## Worked example with crystals that contain carbon and their mean nearest-neighbour distance and density

For this exercise we took 16 crystals that contain carbon and calculated their mean nearest-neighbour distance and density with HSE06, using the unnamed plane-wave code. The results are in the table. Unlike the other columns, the mean atomic mass needed no calculation. We worked it out from the formula.

| crystal | structure | mean atomic mass (u) | mean nearest-neighbour distance (Å) | density (g/cm³) |
|---|---|---|---|---|
| MgZnC2N4 | P2/m | 21.2 | 1.464 | 3.25 |
| MgC2 | C2/m | 16.1 | 1.566 | 2.21 |
| SrB2C2 | I4/mcm | 26.7 | 1.805 | 3.75 |
| SiC | zinc blende | 20.0 | 1.883 | 3.24 |
| V2C | CdI2 type | 38.0 | 2.003 | 6.01 |
| ZrHf2SiC4 | P3m1 | 65.5 | 2.052 | 7.46 |
| Ti4CN2 | I-4m2 | 33.1 | 2.059 | 5.08 |
| Ti3WC4 | I4/mmm | 46.9 | 2.144 | 7.84 |
| In4CN2O | I-42m | 64.4 | 2.163 | 6.73 |
| Ta3C2 | P-3m1 | 113.4 | 2.171 | 14.79 |
| TaNb4C2N3 | P-6m2 | 61.9 | 2.213 | 9.40 |
| Ti5Al2C3 | R-3m | 32.9 | 2.245 | 4.21 |
| Hf3C2N | I4/mmm | 95.6 | 2.290 | 13.02 |
| Hf2InC | P6_3/mmc | 121.0 | 2.486 | 11.39 |
| Gd2C | R-3m | 108.8 | 2.498 | 7.54 |
| Hf6Ta2Si2GeC | C2 | 131.1 | 2.626 | 12.72 |

Of all the crystals, Hf6Ta2Si2GeC had the largest mean nearest-neighbour distance (2.626 Å), while MgZnC2N4 had the smallest (1.464 Å). The mean nearest-neighbour distance and the mean atomic mass tended to move together. Crystals whose mean nearest-neighbour distance was larger mostly had a mean atomic mass that was higher. The trend did not hold for every pair. Ti5Al2C3 had the larger mean nearest-neighbour distance (2.245 Å against 2.052 Å), yet its mean atomic mass (32.9 u) was lower than that of ZrHf2SiC4 (65.5 u). Two crystals with nearly equal mean nearest-neighbour distance were Ta3C2 and TaNb4C2N3 (2.171 Å and 2.213 Å). Even so, the mean atomic mass of Ta3C2 was 113.4 u and that of TaNb4C2N3 was 61.9 u.